## Table of formation energy and lattice parameter a for a set of crystals of space group Pmmn that contain nickel

This table brings together the formation energy and lattice parameter a of 9 crystals of space group Pmmn that contain nickel. The numbers come from calculations with r2SCAN in VASP.

\begin{tabular}{lrr}
\hline
crystal & formation energy (eV/atom) & a (Å) \\
\hline
AlNi & -0.625 & 2.84 \\
CoNiSi4 & -0.430 & 3.76 \\
NiSi & -0.417 & 2.97 \\
NiPdSi2 & -0.387 & 3.24 \\
TaNi3 & -0.331 & 4.21 \\
NbNi3 & -0.288 & 4.23 \\
VNi3 & -0.219 & 4.07 \\
Ni3Sn & -0.136 & 4.23 \\
Ni3Mo & -0.055 & 4.20 \\
\hline
\end{tabular}

Sorting the table by formation energy shows that the lattice parameter a mostly increases along with it, in the sense that a higher formation energy tends to go with a larger lattice parameter a. Not every crystal fits, though. Ni3Mo has a formation energy of -0.055 eV/atom against -0.288 eV/atom for NbNi3, but its lattice parameter a, at 4.20 Å, is smaller than the 4.23 Å of NbNi3. The same happens with VNi3 and TaNi3. Although VNi3 has the higher formation energy of the two (-0.219 eV/atom versus -0.331 eV/atom), its lattice parameter a is smaller, with 4.07 Å for VNi3 against 4.21 Å for TaNi3. In the series VNi3 4.07 Å, NbNi3 4.23 Å, TaNi3 4.21 Å, only one element changes, moving down its group, but the lattice parameter a does not rise or fall steadily.